Band gap, density and mean nearest-neighbour distance of crystals that contain arsenic

For 14 crystals that contain arsenic, I calculated band gap, density and mean nearest-neighbour distance with r2SCAN+rVV10 in VASP, and the table collects them. The column for mean atomic mass doesn't depend on the calculations at all, only on the formula.

| crystal | structure | band gap (eV) | mean atomic mass (u) | density (g/cm³) | mean nearest-neighbour distance (Å) |
|---|---|---|---|---|---|
| B3AsN2 | P-6m2 | 0.271 | 22.56 | 3.048 | 1.6665 |
| Al3B5As8 | Pm | 0.000 | 45.90 | 4.523 | 2.0695 |
| AlBAs2 | P-6m2 | 0.451 | 46.91 | 3.265 | 2.1793 |
| Al2GaAs2N | P3m1 | 0.000 | 47.92 | 4.349 | 2.1958 |
| AlGa2As3 | P3m1 | 1.281 | 65.20 | 4.785 | 2.4471 |
| RuAs2 | Pnnm | 0.575 | 83.64 | 8.289 | 2.4504 |
| Ga2InAs3 | P3m1 | 0.314 | 79.84 | 5.435 | 2.4716 |
| Ga3SbAs2 | I-4m2 | 0.471 | 80.13 | 5.438 | 2.4943 |
| GaSbAs2 | R3m | 0.000 | 85.33 | 4.922 | 2.5257 |
| Ga3InSb3As | P3m1 | 0.000 | 95.52 | 5.561 | 2.6044 |
| AlIn2Sb2As | P3m1 | 0.000 | 95.84 | 5.184 | 2.6587 |
| NaMgAs | P4/nmm | 1.707 | 40.74 | 2.995 | 2.7578 |
| InAs | P4/nmm | 0.000 | 94.87 | 6.493 | 2.7742 |
| LaAsI6 | R3 | 2.721 | 121.90 | 4.809 | 2.9181 |

Of all entries, LaAsI6 shows the largest mean nearest-neighbour distance, 2.9181 Å, and B3AsN2 the smallest, 1.6665 Å. There is a tendency for mean atomic mass and mean nearest-neighbour distance to rise together: where the mean atomic mass is higher, the mean nearest-neighbour distance is usually larger too. RuAs2 goes against this: its mean atomic mass is higher than that of NaMgAs (83.64 u against 40.74 u), yet its mean nearest-neighbour distance is smaller, 2.4504 Å against 2.7578 Å.